Here we have 7 crystals of space group P3m1 that contain copper. For each one the table gives the Fermi velocity and mean nearest-neighbour distance. These are calculated values, from PBE+D3(BJ) runs in VASP 6.6.1.

| crystal | mean Fermi velocity (×10⁵ m/s) | mean nearest-neighbour distance (Å) |
|---|---|---|
| ZnCuO2 | 2.081 | 1.96 |
| CuHgO2 | 1.823 | 2.01 |
| CuBiNF | 4.075 | 2.06 |
| Cu2PI | 4.506 | 2.30 |
| InCuSeS | 2.665 | 2.39 |
| CuBiSe2 | 4.007 | 2.52 |
| InCu | 8.930 | 2.61 |

Now compare mean nearest-neighbour distance and Fermi velocity. Crystals with a larger mean nearest-neighbour distance mostly have a higher Fermi velocity as well. This is a tendency, not a strict rule. Here is a case that breaks the rule. InCuSeS has a mean nearest-neighbour distance of 2.39 Å, CuBiNF one of 2.06 Å. So the mean nearest-neighbour distance is larger for InCuSeS. Its Fermi velocity is 2.665 ×10⁵ m/s, though, and that is lower than 4.075 ×10⁵ m/s for CuBiNF. In this set, InCu has the highest Fermi velocity: 8.930 ×10⁵ m/s. CuHgO2 lies at the other end, with 1.823 ×10⁵ m/s.